Crystals that contain gallium: band gaps

The values in the following table, the band gaps of 11 crystals that contain gallium, were obtained from HSE06@PBE calculations in GPAW. The crystal structures had been relaxed beforehand with a different method, PBEsol. The column with the mean atomic mass comes from the formula of each crystal, not from the calculations.

```
crystal,structure,band gap (eV),mean atomic mass (u)
AlGaH6,Imma,2.13,13
AlGa3H12,R-3m,1.66,16
Al2GaP2N,Cm,1.20,33
BaGaBH2O3,P6_3/m,4.93,33
NbGaO4,Pmc2_1,4.32,38
AlGa5AsP5,Cm,1.24,50
AlGa5In2P8,P3m1,1.49,53
AlGaTlP3,Imm2,1.62,66
Al2GaSb2P,P3m1,0.72,66
Al2GaInSbAs5,Cm,0.71,73
GaIn3As2P2,Cm,0.87,78
```

Crystals with a higher mean atomic mass tend to have a smaller band gap. One exception is AlGaTlP3, which has a higher mean atomic mass than Al2GaP2N (66 u against 33 u) but a larger band gap (1.62 eV against 1.20 eV). BaGaBH2O3 and AlGaH6 also go against the tendency. With 33 u for BaGaBH2O3 and 13 u for AlGaH6, BaGaBH2O3 has the higher mean atomic mass, and yet its band gap of 4.93 eV is larger than that of AlGaH6 at 2.13 eV. The mean band gap is 1.35 eV for the 8 crystals that contain aluminium and 3.37 eV for those that do not.